Table of lattice parameter a and Debye temperature: crystals of space group P-3m1 that contain bismuth

The lattice parameter a and Debye temperature below were calculated for 8 crystals of space group P-3m1 that contain bismuth with PET-MAD-S 1.6, using UPET 0.3.1.

```
crystal      a (Å)  elastic Debye temperature (K)
Mg2CdBi2     4.679                            112
CsRe2BiO8    6.029                            125
AuSn2Bi      4.443                            152
Ag3Bi2AsSe6  4.078                            190
ScAg3Bi2Se6  4.086                            190
Ag3Bi2PSe6   4.031                            200
Ba2Ag2BiSb   4.920                            200
Ba2Ag2BiAs   4.812                            204
```

Debye temperature ranges from 112 K for Mg2CdBi2 to 204 K for Ba2Ag2BiAs. The Debye temperature does not follow the lattice parameter a in any clear way. Mean Debye temperature: 197 K for the 5 crystals that contain silver, 130 K for the rest. Calculations of this kind leave open whether all these crystals can be made. Some of them exist only on paper.